Band gaps across crystals that contain zirconium

Take 11 crystals that contain zirconium. Their band gaps were worked out with HSE03 in VASP, and that is what the table shows. Before any of this, the structures had been relaxed with a different method, PBEsol. We didn't calculate the mean atomic mass. You can read it off the chemical formula. Whether all of these crystals can be made is not something this kind of calculation shows, and some of them exist only on paper.

| crystal | mean atomic mass (u) | band gap (eV) |
|---|---|---|
| ZrHfO4 (I4_1/a) | 55.62 | 5.7 |
| ZrHfO4 (C2) | 55.62 | 5.8 |
| Sr3ZrHfO7 (I4mm) | 53.71 | 4.6 |
| BaSrZr2O6 (Amm2) | 50.34 | 4.5 |
| Ba2Sc4ZrHfO12 (Pm) | 45.81 | 4.8 |
| ZrSnO4 (C2) | 45.66 | 4.0 |
| Zr2HfTiO8 (Pm) | 44.73 | 4.7 |
| Zr2HfSiO8 (I-42m) | 43.08 | 5.5 |
| Sr2ZrTiO6 (P4/mcc) | 41.03 | 3.8 |
| ZrTiO4 (P-3m1) | 33.85 | 4.8 |
| ZrSiO4 (F-43m) | 30.55 | 6.1 |

Sorting by band gap leaves the mean atomic masses scattered, so for this set there is no clear link between them. ZrSiO4 comes out with the largest band gap in the table, 6.1 eV, while Sr2ZrTiO6 has the smallest, 3.8 eV. The mean band gap is 4.3 eV for the 3 crystals that contain strontium and 5.2 eV for all the rest.